## Computed effective electron mass and band gap for a set of crystals that contain tantalum

Below are 11 crystals that contain tantalum with their effective electron mass and band gap. Every value comes from a PBEsol calculation in VASP 6.6.1. Not all of these crystals are necessarily accessible. Calculations like these cannot decide that, and some structures exist only on paper.

```
crystal                electron mass (mₑ)  band gap (eV)
BaSrScTaO6 (F-43m)                   0.54            3.1
KCaZrTaO6 (F-43m)                    0.46            2.7
TaNbO5 (Pmm2)                        0.61            1.9
TaTlO3 (Fd-3m)                       0.32            0.3
TaVSb2O10 (Amm2)                     0.48            1.3
SrCaTaAlO6 (F-43m)                   0.75            3.6
Sr3TaIn3Si2O14 (P321)                0.46            2.9
LuTaO4 (I4_1/amd)                    0.54            4.2
Ca3Ta2O8 (R-3m)                      0.45            4.1
Ca2TaBiO6 (I4/m)                     0.66            2.4
TaNbAl2O8 (Immm)                     0.85            1.6
```

Knowing the band gap of a crystal here says little about its effective electron mass. TaNbAl2O8 has the largest effective electron mass in the table, 0.85 mₑ, and TaTlO3 has the smallest, at 0.32 mₑ.